Listed below are 7 crystals of space group Pbcn together with their effective hole mass, density and lattice parameter c. These values were obtained from PBE calculations in VASP. The values of mean atomic mass were taken from the formulas and are not outputs of the calculations.

| crystal | hole mass (mₑ) | density (g/cm³) | c (Å) | mean atomic mass (u) |
|---|---|---|---|---|
| YTaO4 | 3.163 | 7.09 | 5.22 | 56 |
| ZrO2 | 2.455 | 5.36 | 5.27 | 41 |
| TaAlO4 | 1.533 | 7.31 | 4.81 | 45 |
| TiO2 | 1.528 | 4.21 | 4.93 | 27 |
| MgH2 | 1.154 | 1.46 | 4.92 | 9 |
| Al2O3 | 1.028 | 3.95 | 4.99 | 20 |
| SiO2 | 1.020 | 4.22 | 4.53 | 20 |

At 3.163 mₑ, the effective hole mass of YTaO4 is the largest in this set. That of SiO2, at 1.020 mₑ, is the smallest. The data indicate that mean atomic mass and effective hole mass tend to increase together. A higher mean atomic mass is mostly accompanied by a larger effective hole mass. The tendency is not followed by SiO2 and MgH2. Here SiO2 has the higher mean atomic mass, 20 u compared with 9 u, while its effective hole mass of 1.020 mₑ is smaller than the value of 1.154 mₑ for MgH2.